Calculated effective electron mass, lattice thermal conductivity at 300 K and band gap of crystals that contain lithium

For 6 crystals that contain lithium I have computed the effective electron mass, lattice thermal conductivity at 300 K and band gap with r2SCAN, using VASP. The results are collected in the table below.

| crystal | electron mass (mₑ) | lattice thermal conductivity at 300 K (W/(m K)) | band gap (eV) |
|---|---|---|---|
| LiCdSb (P6_3mc) | 0.05 | 1.97 | 0.513 |
| NaLi2LaP2 (P-3m1) | 0.49 | 3.04 | 1.045 |
| NaLi2LaBi2 (P-3m1) | 0.43 | 3.41 | 0.522 |
| NaLi2LaSb2 (P-3m1) | 0.41 | 3.77 | 0.568 |
| Li6PIO5 (F-43m) | 0.52 | 4.65 | 6.197 |
| LiAlC2O6 (R-3) | 1.13 | 11.87 | 5.401 |

By and large, lattice thermal conductivity at 300 K and band gap move in the same direction in this table. A counterexample: NaLi2LaBi2 (lattice thermal conductivity at 300 K 3.41 W/(m K), band gap 0.522 eV) and NaLi2LaP2 (lattice thermal conductivity at 300 K 3.04 W/(m K), band gap 1.045 eV). The lattice thermal conductivity at 300 K of NaLi2LaBi2 is higher, yet its band gap is smaller. The highest lattice thermal conductivity at 300 K in the table belongs to LiAlC2O6 and the lowest to LiCdSb.